Computed layer spacing, ionisation energy and energy above the bulk of some sheets that contain selenium

The table collects calculated layer spacing, ionisation energy and energy above the bulk for 19 sheets that contain selenium. The method was rVV10, and the unnamed program.

| crystal | form | layer spacing (Å) | ionisation energy (eV) | energy above the bulk (J/m²) |
|---|---|---|---|---|
| InSe | 3 layers | 8.457 | 5.633 | 0.32 |
| GaSe | 2 layers | 8.027 | 5.583 | 0.32 |
| Sc2TeSe2 | 2 layers | 9.652 | 5.760 | 0.34 |
| MgPSe3 | 3 layers | 6.715 | 6.051 | 0.34 |
| Sc2Ge2Se5 | 2 layers | 16.077 | 5.988 | 0.35 |
| ScSiSe3 | 2 layers | 6.665 | 6.245 | 0.36 |
| Al2Se5 | 4 layers | 6.290 | 5.416 | 0.36 |
| HfSe2 | 2 layers | 6.358 | 5.661 | 0.37 |
| Sc4Te5Se | 2 layers | 10.145 | 5.381 | 0.38 |
| ZrSeS | 2 layers | 6.053 | 6.082 | 0.40 |
| HfTiSe2S2 | 2 layers | 6.005 | 5.699 | 0.41 |
| PtSnSe4 | 2 layers | 5.620 | 5.570 | 0.47 |
| MoSe2 | 3 layers | 6.574 | 5.174 | 0.47 |
| WSe2 | 3 layers | 6.603 | 5.032 | 0.48 |
| GeSe | 3 layers | 5.634 | 4.813 | 0.50 |
| SbSe2 | 2 layers | 5.065 | 4.996 | 0.50 |
| PtSe2 | 3 layers | 5.269 | 5.024 | 0.56 |
| Bi2Se3 | 2 layers | 6.271 | 5.487 | 0.56 |
| BiSe2 | 3 layers | 4.850 | 5.000 | 0.58 |

The layer spacing ranges from 4.850 Å for BiSe2 to 16.077 Å for Sc2Ge2Se5. As a rule, though not always, the crystals whose layer spacing is larger are those whose energy above the bulk is lower. Not every pair fits, however. For Sc4Te5Se and MgPSe3 the layer spacing is 10.145 Å and 6.715 Å, and the energy above the bulk is 0.38 J/m² and 0.34 J/m², so the larger layer spacing here goes with the higher energy above the bulk. Among the crystals listed, 4 contain scandium. Their layer spacing averages 10.635 Å, compared with 6.253 Å for the others. Although HfSe2 and Bi2Se3 are almost alike in layer spacing (6.358 Å against 6.271 Å), they are clearly apart in energy above the bulk, with 0.37 J/m² and 0.56 J/m².